Values of densities of states near the Fermi level for 18 crystals of space group P3m1 follow. They were calculated with PBE in FLEUR MaX-R8.1. The crystal structures had been relaxed with PBEsol before these calculations. Unlike the other columns, the mean atomic mass is taken from the formula. Calculations of this kind cannot tell whether each crystal can be made, and some of them exist only on paper.

| crystal | mean atomic mass (u) | DOS within 0.2 eV of the Fermi level (states/eV per atom) |
|---|---|---|
| FeNi2Ir3 | 125 | 1.46 |
| TiSnS | 66 | 0.56 |
| InAuPdSb | 135 | 0.35 |
| SiSn | 73 | 0.17 |
| Si2GeSn | 62 | 0.10 |
| Al3CoCu | 41 | 0.27 |
| Al3PN2 | 23 | 0.13 |
| TaNbMo | 123 | 0.90 |
| AlGaBi2 | 129 | 0.04 |
| Al3CoNiIr | 65 | 0.61 |
| Al3NiCuPt | 66 | 0.25 |
| SiPbBi2 | 163 | 0.28 |
| GaInBi2 | 151 | 0.09 |
| AlCuAg | 66 | 0.30 |
| FeNiPt | 103 | 0.86 |
| Si5Pb | 58 | 0.15 |
| CuHgO2 | 74 | 0.79 |
| CuAgSn | 97 | 0.33 |

No clear link between mean atomic mass and density of states near the Fermi level appears in these data.